The table below lists the net spin moment per atom and band gap on the k-point mesh of 10 crystals that contain barium, as calculated with r2SCAN in VASP. Structural relaxation had been carried out in advance with PBE+U, and the resulting geometries were used as given. Zero stands for any gap under 0.1 eV. The mean atomic mass is given by the composition and is therefore independent of the calculations reported here.

| crystal | structure | mean atomic mass (u) | net moment per atom (μB) | gap on the k-point mesh (eV) |
|---|---|---|---|---|
| Ba2CrAlO5 | Imma | 48 | 0.000 | 1.9 |
| BaNiBiO4 | Pnma | 67 | 0.000 | 1.3 |
| BaCaFe4O7 | Cc | 39 | 0.000 | 0.4 |
| Ba3Fe2O6 | I4/mmm | 56 | 0.000 | 1.8 |
| Ba4NbNiO8 | Cmmm | 59 | 0.071 | 0.2 |
| Ba2FeIrO6 | P-3m1 | 62 | 0.074 | 0.0 |
| BaVCuF6 | P-31c | 41 | 0.222 | 0.0 |
| Ba4VOs2O12 | R-3m | 62 | 0.263 | 0.0 |
| Ba3VMnO7 | I4mm | 52 | 0.333 | 0.0 |
| Ba2LuMn3O7 | Pmmm | 56 | 0.983 | 0.0 |

Where the net spin moment per atom is larger, the band gap on the k-point mesh is usually smaller.